The table holds 13 crystals that contain nitrogen. It lists their minimum optical phonon frequency, effective hole mass and maximum zone-centre phonon frequency without LO shift. VASP was used to compute these with rev-vdW-DF2.

```
crystal            min. optical phonon at Γ (cm⁻¹)  hole mass (mₑ)  max. phonon at Γ, no LO shift (cm⁻¹)
B2PN (C2/m)                                   43.5           0.522                                1231.8
B2SbN3 (P6_3/mcm)                           -140.3           1.170                                1150.5
ScBN2 (Pmma)                                -269.4           0.601                                1180.6
B2AsN (P-6m2)                               -274.1           0.105                                1187.1
BAsN2 (R3m)                                   10.7           1.471                                 964.0
B3SbN2 (P31m)                                254.6           0.798                                1106.3
B3AsN2 (Cm)                                  237.5           0.329                                1166.1
BN (Fmm2)                                    744.5           0.925                                1341.8
B3AsN2 (R32)                                  20.5           1.060                                1249.8
AlBAsN (R3m)                                 154.4           0.310                                 842.7
B3SbN2 (R32)                                -135.4           1.564                                1285.5
Al2B2AsN3 (Pmm2)                            -271.6           0.671                                1428.9
AlB3PN3 (Imm2)                              -147.2           0.555                                1240.1
```

In this table, the effective hole mass and the maximum zone-centre phonon frequency without LO shift show no clear relation. Among the crystals here, 3 contain antimony. For these, the effective hole mass averages 1.177 mₑ. For all others it averages 0.655 mₑ. The largest effective hole mass belongs to B3SbN2 (R32), with 1.564 mₑ. The smallest belongs to B2AsN, with 0.105 mₑ. Read each negative frequency in the table as an imaginary one. Imaginary frequencies indicate that this arrangement of atoms is not stable.